Collected here are the band gap, density, formation energy and mean nearest-neighbour distance of 10 crystals of space group I-42d. None of the values is taken from experiment, since each was obtained in an LDA calculation with VASP 6.6.1.

```
crystal  band gap (eV)  density (g/cm³)  formation energy (eV/atom)  mean nearest-neighbour distance (Å)
ZnSnSb2            0.0            5.871                     −0.0162                               2.6497
ZnSiSb2            0.5            5.268                      0.0566                               2.5829
AlAgSe2            1.1            5.190                     −0.5752                               2.4360
Ga2SiS             1.3            3.991                     −0.3046                               2.3675
CuBiN2             0.0            8.896                      0.6033                               2.0363
MgZnO2             2.1            4.216                     −2.3305                               1.9228
BeSiN2             3.5            3.304                     −1.5733                               1.7418
B2CS               1.2            3.186                     −0.2849                               1.7096
SiO2               5.7            2.242                     −3.1385                               1.6126
BeCN2              3.8            3.412                     −0.7847                               1.5284
```

A general tendency emerges from the data, in that a smaller band gap is usually found in crystals with a higher formation energy. Not all crystals follow the trend, as BeCN2 and MgZnO2 show. The formation energy is higher for BeCN2 (−0.7847 eV/atom versus −2.3305 eV/atom), but the band gap of BeCN2, 3.8 eV, is larger than that of MgZnO2, 2.1 eV.

With LDA, volumes tend to come out slightly smaller than measured ones, which makes the densities slightly too high.